# Data for crystals that contain carbon: effective electron mass, effective hole mass and band gap

The table below lists the effective electron mass, effective hole mass and band gap of 8 crystals that contain carbon, as I calculated them with HISS in the unnamed code. The crystal structures come from an earlier relaxation with HSE06+D3.

| crystal | structure | electron mass (mₑ) | hole mass (mₑ) | band gap (eV) |
|---|---|---|---|---|
| TeH27C17 | P-1 | 3.87 | 1.66 | 2.962 |
| SeCO | R3m | 1.32 | 2.56 | 5.727 |
| H4SeCN2 | Pmc2_1 | 1.60 | 1.10 | 4.462 |
| H4CSN2 | P2_1/c | 1.08 | 2.80 | 6.088 |
| H4SeC7 | Pbca | 2.47 | 1.61 | 3.625 |
| H3C4S2NO | P-1 | 1.10 | 0.88 | 2.286 |
| CO2 | Cmce | 0.71 | 2.88 | 9.327 |
| H4CN2O | P-42_1m | 0.80 | 4.56 | 7.485 |

As a rule, the effective hole mass and the band gap rise together in this table, though not in every case. The tendency does not hold for TeH27C17 and H4SeCN2. The effective hole mass of TeH27C17 is larger (1.66 mₑ against 1.10 mₑ), but its band gap (2.962 eV) is smaller than that of H4SeCN2 (4.462 eV).